The table below contains 10 crystals of three elements, together with their minimum direct gap and density as calculated in the unnamed code with r2SCAN.

```
crystal           minimum direct gap (eV)  density (g/cm³)
Y3AlN4 (R-3m)                         1.6              5.6
YSc2N3 (C2/m)                         1.1              4.9
YNbO4 (C2/m)                          4.4              4.4
AlGa7As8 (Pm)                         1.1              5.1
AlBAs2 (Cm)                           1.2              4.3
Li3TaO4 (Pmn2_1)                      6.2              4.9
HfGe3O8 (Immm)                        2.4              7.1
CaMgC4 (Cmmm)                         3.0              2.1
Ce3ZrO8 (C2/m)                        2.3              6.9
Hf2N2O (I4/mmm)                       2.7              7.7
```

The mean minimum direct gap is 3.6 eV for the 5 crystals that contain oxygen and 1.6 eV for the others. Within this table, the density and the minimum direct gap appear to be unrelated.